### A table of mean nearest-neighbour distance, effective electron mass and band gap for crystals that contain bromine

Here we compare 10 crystals that contain bromine by their mean nearest-neighbour distance, effective electron mass and band gap. Every value comes from a rev-vdW-DF2 calculation in VASP 6.6.1.

| crystal | mean nearest-neighbour distance (Å) | electron mass (mₑ) | band gap (eV) |
|---|---|---|---|
| ZnCdBr4 (P2/m) | 2.6781 | 0.250 | 2.7 |
| Na4Br3Cl (Pm-3m) | 2.9303 | 0.329 | 4.3 |
| KInBrCl (Amm2) | 3.0678 | 0.368 | 1.6 |
| NaInBrCl (Amm2) | 2.8636 | 0.414 | 1.9 |
| SnPbBr4 (C2/m) | 3.0217 | 0.421 | 2.0 |
| PtBrCl (Cc) | 2.3745 | 0.600 | 0.7 |
| TeBr4 (I4_1/amd) | 2.6524 | 0.799 | 2.2 |
| GaSeBr7 (Pc) | 2.3699 | 1.589 | 2.0 |
| NiSnBr6 (R3) | 2.5553 | 2.300 | 1.0 |
| CrFeBr3Cl3 (R3) | 2.4015 | 3.048 | 0.4 |

- No crystal here has a mean nearest-neighbour distance above that of KInBrCl, 3.0678 Å, and none falls below that of GaSeBr7, 2.3699 Å.
- Sort the crystals by mean nearest-neighbour distance, and their effective electron masses mostly run the other way.
- The trend does not hold for SnPbBr4 and ZnCdBr4. The mean nearest-neighbour distance of SnPbBr4 (3.0217 Å) exceeds that of ZnCdBr4 (2.6781 Å), while the effective electron mass of SnPbBr4 (0.421 mₑ) is larger than the 0.250 mₑ of ZnCdBr4.
- NiSnBr6 likewise defies the tendency when set against PtBrCl. Its mean nearest-neighbour distance reaches 2.5553 Å, while PtBrCl stops at 2.3745 Å. Yet the effective electron mass of NiSnBr6, 2.300 mₑ, is larger than that of PtBrCl, 0.600 mₑ.
- Similar mean nearest-neighbour distances do not guarantee similar effective electron masses. PtBrCl has 2.3745 Å and 0.600 mₑ, while CrFeBr3Cl3 has 2.4015 Å and 3.048 mₑ.